Each of the 12 point defects in crystals that contain sulfur in the table was calculated with MACE-MPA-0+D3(BJ) in MACE 0.3.16, and the columns give the maximum shift of a host atom and defect formation energy that came out.

<table>
<tr><th>crystal</th><th>crystal structure</th><th>defect</th><th>max. shift of a host atom (Å)</th><th>defect formation energy (eV)</th></tr>
<tr><td>WMoSeS3</td><td>P3m1</td><td>W-on-Mo antisite (next to 6 S), cell of 36 atoms</td><td>0.0</td><td>0.105</td></tr>
<tr><td>Mg3Cd3SeS5</td><td>P3m1</td><td>Se-on-S antisite (site 2 of 5), cell of 36 atoms</td><td>0.1</td><td>0.362</td></tr>
<tr><td>Al3Ga5Se4S4</td><td>P3m1</td><td>S vacancy (site 2 of 4), cell of 47 atoms</td><td>0.1</td><td>3.011</td></tr>
<tr><td>In4TeSeS2</td><td>P3m1</td><td>In-on-S antisite (site 1 of 2), cell of 32 atoms</td><td>0.1</td><td>2.046</td></tr>
<tr><td>BiSbTe2S</td><td>Cm</td><td>Sb vacancy (6-fold site), cell of 29 atoms</td><td>0.2</td><td>1.168</td></tr>
<tr><td>Cd3Se2S</td><td>Cm</td><td>Cd vacancy (site 4 of 6), cell of 35 atoms</td><td>0.3</td><td>2.187</td></tr>
<tr><td>ZrHf2TiS8</td><td>–</td><td>S vacancy (next to 1 Hf and 2 Ti), sheet, cell of 35 atoms</td><td>0.4</td><td>2.010</td></tr>
<tr><td>Na2SO4</td><td>Fddd</td><td>O interstitial, cell of 29 atoms</td><td>0.7</td><td>1.875</td></tr>
<tr><td>MgSc2S4</td><td>spinel</td><td>Sc vacancy, cell of 27 atoms</td><td>0.9</td><td>7.339</td></tr>
<tr><td>TaReMo2S8</td><td>Pmm2</td><td>Mo interstitial, cell of 25 atoms</td><td>0.9</td><td>0.223</td></tr>
<tr><td>WMoSe3S</td><td>Cm</td><td>Mo interstitial, cell of 25 atoms</td><td>1.0</td><td>1.905</td></tr>
<tr><td>Mo2SeS3</td><td>P-3m1</td><td>Mo interstitial, cell of 37 atoms</td><td>1.5</td><td>2.015</td></tr>
</table>

The Sc vacancy in MgSc2S4 has the highest defect formation energy in the table, at 7.339 eV, and the W-on-Mo antisite in WMoSeS3 has the lowest defect formation energy, at 0.105 eV. Knowing the defect formation energy of a crystal in this table tells you little about its maximum shift of a host atom. With nearly equal defect formation energy (2.010 eV and 2.015 eV), the S vacancy in ZrHf2TiS8 and the Mo interstitial in Mo2SeS3 still end up with quite different values of the maximum shift of a host atom, 0.4 Å and 1.5 Å. We treat the defects as neutral, and the defect energies assume that atoms are exchanged with the pure elements.